**Volume per atom and minimum optical phonon frequency of crystals that contain germanium**

For 13 crystals that contain germanium we have calculated the volume per atom and minimum optical phonon frequency with PET-MAD-S 1.6, using UPET, and the results are collected in the following table.

| crystal | volume per atom (Å³) | min. optical phonon at Γ (cm⁻¹) |
|---|---|---|
| HfSi2Ge3N8 (Pm) | 12.3 | 62 |
| Ti4GeC3 (P-43m) | 15.2 | 117 |
| Ge3SeS2 (I4/mmm) | 20.8 | -140 |
| TaVGe (P3m1) | 16.1 | 123 |
| Be2Ge2Pb (P4/nmm) | 16.7 | -47 |
| MoGe2 (I4/mmm) | 15.0 | 182 |
| Cd2WGeO6 (R3) | 12.8 | 91 |
| LaPd2Ge2 (I4/mmm) | 19.3 | 67 |
| Ge2Bi2Se5 (Cm) | 28.1 | -95 |
| HgGeTe2 (R-3m) | 27.6 | 14 |
| Zr3Ge4Sn (P3m1) | 26.8 | -53 |
| W5Si2Ge (Ima2) | 14.5 | 96 |
| Ge2Bi2Te5 (Cm) | 33.4 | -86 |

The minimum optical phonon frequency spans a range from -140 cm⁻¹ for Ge3SeS2 up to 182 cm⁻¹ for MoGe2. On the whole, the minimum optical phonon frequency is lower where the volume per atom is larger. This is a tendency, not a strict law. Exceptions exist, and TaVGe and HfSi2Ge3N8 provide one. Although TaVGe has the larger volume per atom of the two, 16.1 Å³ against 12.3 Å³, its minimum optical phonon frequency of 123 cm⁻¹ is higher than that of HfSi2Ge3N8, 62 cm⁻¹. In the table, a negative frequency denotes an imaginary one. Its presence tells us that the structure is not stable in the form considered here.